Summary of computed elastic constant C11, elastic constant C33 and transverse speed of sound for crystals of three elements

We calculated the elastic constant C11, elastic constant C33 and transverse speed of sound of 14 crystals of three elements with PET-OMat-S as implemented in UPET 0.3.1, and the values are collected in the table.

| crystal | structure | C11 (GPa) | C33 (GPa) | transverse speed of sound (km/s) |
|---|---|---|---|---|
| Ga7As5P2 | R3m | 124 | 134 | 2.909 |
| Hf4VN3 | P6_3/mmc | 300 | 283 | 2.581 |
| Fe2Co3Pd3 | P4mm | 186 | 193 | 2.699 |
| Li2AgN | P4/mmm | 90 | 194 | 2.537 |
| Al5PtRh4 | P4/m | 296 | 226 | 2.954 |
| TiAl5Co | P4/mmm | 205 | 204 | 4.335 |
| Si5SnC6 | P31m | 425 | 470 | 6.268 |
| Ti2Mo2C3 | R3m | 416 | 330 | 3.691 |
| Ni2AuSn | P4/mmm | 210 | 171 | 1.868 |
| ScIn3Pt2 | R3m | 126 | 117 | 1.566 |
| In2CS | P3m1 | 124 | 121 | 2.507 |
| HfTa2N3 | P-6m2 | 423 | 559 | 3.133 |
| NbMnBi2 | P-3m1 | 64 | 92 | 1.568 |
| CoPdRu2 | P4/mmm | 383 | 315 | 3.104 |

When the crystals were compared pairwise, the one with the higher elastic constant C33 usually also had the higher transverse speed of sound. An exception was Li2AgN, whose elastic constant C33 of 194 GPa exceeded the 134 GPa of Ga7As5P2, while its transverse speed of sound of 2.537 km/s was lower than the 2.909 km/s of Ga7As5P2. CoPdRu2 and TiAl5Co also ran counter to the tendency, in that CoPdRu2 had a higher elastic constant C33 than TiAl5Co (315 GPa and 204 GPa, respectively) but a transverse speed of sound that was lower (3.104 km/s compared with 4.335 km/s). The 3 crystals that contain carbon had a mean transverse speed of sound of 4.155 km/s, compared with 2.659 km/s for the remainder. The highest transverse speed of sound in the set belonged to Si5SnC6, at 6.268 km/s, while ScIn3Pt2 had the lowest transverse speed of sound, at 1.566 km/s.